## Bismuth-doped crystals that contain selenium: maximum atomic spin moment and substitution energy

The table below lists the maximum atomic spin moment and substitution energy of 7 bismuth-doped crystals that contain selenium, all calculated with r2SCAN in VASP.

| crystal | crystal structure | defect | max. spin moment of an atom (μB) | substitution energy (eV) |
|---|---|---|---|---|
| MgSe | wurtzite | Bi-doped, cell of 72 atoms | 0.327 | 4.162 |
| Mg4ZnHgSe2S4 | Cm | Bi-doped, cell of 24 atoms | 0.340 | 3.688 |
| Zn5Se2S3 | I-4m2 | Bi-doped, cell of 50 atoms | 0.308 | 3.564 |
| Mg2Cd3Se5 | I-4m2 | Bi-doped, cell of 50 atoms | 0.282 | 2.973 |
| Al2CdSe4 | I-4 | Bi-doped, cell of 35 atoms | 0.321 | 2.467 |
| K2CdSe2O6 | R-3m | Bi-doped, cell of 44 atoms | 0.219 | 2.224 |
| Mg2SnSe3 | Immm | Bi-doped, cell of 30 atoms | 0.299 | 1.293 |

There is a general tendency in the table for a larger maximum atomic spin moment to go along with a higher substitution energy. The tendency does not hold everywhere. Compared with Bi-doped MgSe, Bi-doped Mg4ZnHgSe2S4 has a larger maximum atomic spin moment (0.340 μB against 0.327 μB) but a lower substitution energy (3.688 eV against 4.162 eV).

These defects carry no charge, and their energies are calculated for atoms exchanged with the pure elements.